Here we compare minimum direct gap, effective electron mass and effective hole mass for 15 crystals of space group R3. The values come from calculations with mBJ, run in VASP. All structures come from an earlier relaxation with PBEsol. The formula fixes the mean atomic mass. It is not an output of the calculations.

```
crystal    minimum direct gap (eV)  electron mass (mₑ)  mean atomic mass (u)  hole mass (mₑ)
Ga2InSb3                     0.328               0.044                 103.3           0.094
Ga2InN3                      1.982               0.193                  49.4           0.526
Ga2InP3                      1.940               0.203                  57.9           0.343
MgCdSn2O6                    3.715               0.348                  47.0           2.529
ScGa2InO6                    4.893               0.395                  39.5           2.540
HfZn2GeO6                    5.017               0.400                  47.8           3.550
ScGa3O6                      5.573               0.417                  35.0           2.295
YScIn2O6                     4.866               0.460                  45.9           1.847
Mg2SiSnO6                    5.440               0.487                  29.1           2.610
ScAl2BiO6                    3.852               0.649                  40.4           1.637
CsCdP3O6                     5.301               1.131                  39.5           1.415
ZnSi2GeO6                    5.399               1.251                  29.0           1.764
CdCo2SnO6                    3.031               1.659                  44.5           3.123
TiZn2GeO6                    3.621               1.671                  34.7           2.931
LiTaNbHO6                    4.069               1.957                  37.8           1.995
```

There is a tendency here. Crystals with a larger effective electron mass mostly show a lower mean atomic mass. One exception is CdCo2SnO6 compared with ScGa3O6. The effective electron mass of CdCo2SnO6 is larger (1.659 mₑ against 0.417 mₑ). Its mean atomic mass, 44.5 u, is still higher than the 35.0 u of ScGa3O6. At the top of the range is LiTaNbHO6, with the largest effective electron mass: 1.957 mₑ. At the bottom is Ga2InSb3, with 0.044 mₑ.